Calculated effective hole mass, minimum optical phonon frequency, maximum zone-centre phonon frequency without LO shift and density of crystals that contain bismuth

The table lists the effective hole mass, minimum optical phonon frequency, maximum zone-centre phonon frequency without LO shift and density of 9 crystals that contain bismuth. All values were calculated with LDA in the unnamed plane-wave code.

| crystal | structure | hole mass (mₑ) | min. optical phonon at Γ (cm⁻¹) | max. phonon at Γ, no LO shift (cm⁻¹) | density (g/cm³) |
|---|---|---|---|---|---|
| Ca2TaBiO6 | I4/m | 0.465 | -209.06 | 823.0 | 6.9 |
| TaSn2BiO6 | I4/m | 0.456 | -195.15 | 787.9 | 8.5 |
| TaPb2BiO6 | I4/m | 0.448 | -132.44 | 782.6 | 10.4 |
| Sr2TaBiO6 | I4/m | 0.449 | -129.79 | 794.4 | 7.7 |
| BiPS4 | I-4 | 0.602 | 41.64 | 528.4 | 4.5 |
| YBiTeO2 | I4mm | 0.380 | 68.07 | 476.7 | 8.1 |
| LiBiSO | P4/nmm | 0.856 | 71.39 | 503.9 | 7.0 |
| BaBiClO2 | Cmcm | 2.511 | 78.91 | 560.5 | 6.7 |
| CaBiAsO6 | P312 | 3.448 | 100.07 | 657.8 | 6.1 |

CaBiAsO6 has the largest effective hole mass in the table, at 3.448 mₑ. YBiTeO2 has the smallest effective hole mass, at 0.380 mₑ. Where the density is higher, the effective hole mass is usually smaller. The tendency does not hold for BaBiClO2 and BiPS4. With 6.7 g/cm³, BaBiClO2 has a higher density than BiPS4 (4.5 g/cm³), while its effective hole mass, 2.511 mₑ, is larger than that of BiPS4 (0.602 mₑ). Crystals that contain tantalum (4 of them) average 0.455 mₑ in effective hole mass, against 1.559 mₑ for the remainder. If a frequency below is negative, it is imaginary. In that case the structure is not stable in the form shown.